Calculated band gap and effective electron mass of crystals that contain silicon

Table entries give the band gap and effective electron mass for 6 crystals that contain silicon. These values come from BEEF-vdW calculations carried out in VASP 6.6.1. Structural relaxation preceded these calculations and was done with HSE06. The column of mean atomic masses is derived from the formula, not from the calculations.

\begin{tabular}{lrrrr}
\hline
crystal & structure & band gap (eV) & mean atomic mass (u) & electron mass (mₑ) \\
\hline
Ag2HgSiSe3O & Cm & 0.3 & 87.17 & 0.1 \\
Ag2HgSiTe2SeO & Cm & 0.4 & 99.32 & 0.1 \\
SiO2 & P6\_3/mmc & 4.9 & 20.03 & 0.6 \\
Ti3SiO8 & P3m1 & 3.4 & 24.97 & 1.3 \\
Zn2Cu4SiGeS8 & C2 & 1.1 & 46.38 & 0.2 \\
TiSiO4 & P6\_3mc & 4.1 & 23.32 & 2.9 \\
\hline
\end{tabular}

A higher mean atomic mass usually goes together with a smaller effective electron mass in this table. Ti3SiO8 and SiO2 run against this tendency. Ti3SiO8 has the higher mean atomic mass (24.97 u against 20.03 u), yet its effective electron mass is larger (1.3 mₑ against 0.6 mₑ).